Values of bulk modulus and longitudinal speed of sound for crystals of space group I4/mmm

For 17 crystals of space group I4/mmm, the table gives the bulk modulus and longitudinal speed of sound, all calculated in LAMMPS 22 Jul 2025 at the EAM level.

| crystal | bulk modulus (GPa) | longitudinal speed of sound (km/s) |
|---|---|---|
| TiAu8 | 156.2 | 3.32 |
| Ta8Pd | 183.2 | 4.09 |
| Fe2CoPt | 175.8 | 4.27 |
| MgPd2Pt5 | 235.4 | 4.31 |
| Fe2PdPt5 | 269.8 | 4.57 |
| AlPd7 | 168.9 | 4.62 |
| Pd5Pt3 | 256.4 | 4.64 |
| Cu5Ag3 | 142.8 | 4.68 |
| Ni2Pd | 150.8 | 4.72 |
| FeNi2Pd | 147.9 | 4.73 |
| AgW4 | 258.5 | 4.89 |
| Fe2CoNi | 140.0 | 4.89 |
| Fe2CoPd | 158.2 | 4.89 |
| Fe2NiPd5 | 184.4 | 4.93 |
| Fe2Ni5Pd | 148.8 | 5.04 |
| CoNi8 | 179.7 | 5.71 |
| Fe3Co2 | 183.8 | 5.80 |

The longitudinal speed of sound ranges from 3.32 km/s for TiAu8 up to 5.80 km/s for Fe3Co2. There is no clear connection between the longitudinal speed of sound and the bulk modulus for these crystals. The mean longitudinal speed of sound is 5.11 km/s across the 5 crystals that contain cobalt, compared with 4.54 km/s across the others. Compare Pd5Pt3 and Ni2Pd: almost the same longitudinal speed of sound, at 4.64 km/s and 4.72 km/s, but a bulk modulus of 256.4 GPa against 150.8 GPa.